### Minimum direct gaps of crystals that contain hafnium

What follows are the calculated minimum direct gaps of 10 crystals that contain hafnium. The method was LDA, and the program was Quantum ESPRESSO. The geometries used here were relaxed in advance with PBEsol. The mean atomic mass comes from the formula alone, not from the calculations.

```json
[
  {"crystal": "HfTi3O8", "structure": "C222", "minimum direct gap (eV)": 2.2, "mean atomic mass (u)": 38},
  {"crystal": "ZrHfO4", "structure": "Pmmn", "minimum direct gap (eV)": 4.2, "mean atomic mass (u)": 56},
  {"crystal": "RbHf2AlO6", "structure": "P4/mmm", "minimum direct gap (eV)": 2.5, "mean atomic mass (u)": 57},
  {"crystal": "Zr3Hf2O10", "structure": "R-3m", "minimum direct gap (eV)": 3.6, "mean atomic mass (u)": 53},
  {"crystal": "HfO2", "structure": "rutile", "minimum direct gap (eV)": 3.9, "mean atomic mass (u)": 70},
  {"crystal": "ZrHf2TiO8", "structure": "Amm2", "minimum direct gap (eV)": 2.8, "mean atomic mass (u)": 52},
  {"crystal": "RbScHf2O6", "structure": "P4/mmm", "minimum direct gap (eV)": 1.7, "mean atomic mass (u)": 58},
  {"crystal": "HfO2", "structure": "I4_1/amd", "minimum direct gap (eV)": 4.7, "mean atomic mass (u)": 70},
  {"crystal": "Sr2HfSnO6", "structure": "Fm-3m", "minimum direct gap (eV)": 4.0, "mean atomic mass (u)": 57},
  {"crystal": "Zr3HfO8", "structure": "Pmm2", "minimum direct gap (eV)": 4.2, "mean atomic mass (u)": 48}
]
```

Sorting the crystals by mean atomic mass does not sort them by minimum direct gap in any recognisable way.